### Values of electron affinity, ionisation energy and band gap for films that contain chlorine

Listed here are 6 films that contain chlorine together with their electron affinity, ionisation energy and band gap. All values were obtained from r2SCAN+D3(BJ) calculations carried out in VASP. The crystal structures were relaxed beforehand with r2SCAN.

```
crystal        crystal structure    film  electron affinity (eV)  ionisation energy (eV)  band gap (eV)
CuCl(110)            zinc blende   7.5 Å                    3.43                    5.41          1.982
CaCl2(010)                  Pnnm  16.2 Å                    2.28                    8.15          5.872
Li2HCl(11-20)               R-3m  11.6 Å                    1.39                    5.64          4.251
Na3BrCl2(110)             I4/mmm   5.7 Å                    1.35                    7.00          5.655
CsTlICl(110)                P4mm   6.8 Å                    1.31                    5.19          3.881
KClO3(010)                P2_1/m  11.2 Å                    1.27                    7.02          5.758
```

The highest ionisation energy belongs to CaCl2(010) (8.15 eV), the lowest to CsTlICl(110) (5.19 eV). A larger band gap tends to go with a higher ionisation energy, although the relation is not strict. The tendency does not hold for CsTlICl(110) and CuCl(110): CsTlICl(110) has the larger band gap of the two, 3.881 eV against 1.982 eV, but its ionisation energy, 5.19 eV, is lower than that of CuCl(110), 5.41 eV.